## Table of densities of states near the Fermi level for crystals that contain silicon

FLEUR MaX-R8.1 was used with WC to calculate densities of states near the Fermi level. The calculations cover 10 crystals that contain silicon. The table below gives the results. Structure relaxation was done in a separate step with PBEsol. Unlike the other values, the mean atomic mass requires no calculation. The formula determines it.

```
crystal           DOS within 0.2 eV of the Fermi level (states/eV per atom)  mean atomic mass (u)
NiPd4PtSi3 (Pm)                                                        0.24                 84.86
CoNi3Si2Ge2 (Pm)                                                       0.28                 54.56
TiNbSiGe (Pmmm)                                                        0.56                 60.37
Ni3PtSiGe3 (Pm)                                                        0.30                 77.14
Zr3HfSi4 (Pm)                                                          0.26                 70.56
Co3PtSi4 (R3)                                                          0.44                 60.53
HfSi2 (fluorite)                                                       0.76                 78.22
CaSi2 (fluorite)                                                       0.42                 32.08
WMoSi (R3m)                                                            1.05                102.62
PdPtSi2 (P2_1/m)                                                       0.24                 89.42
```

No clear tendency links the density of states near the Fermi level to the mean atomic mass in these data. Consider the 3 crystals that contain nickel. Their density of states near the Fermi level averages 0.27 states/eV per atom. The remaining crystals average 0.53 states/eV per atom.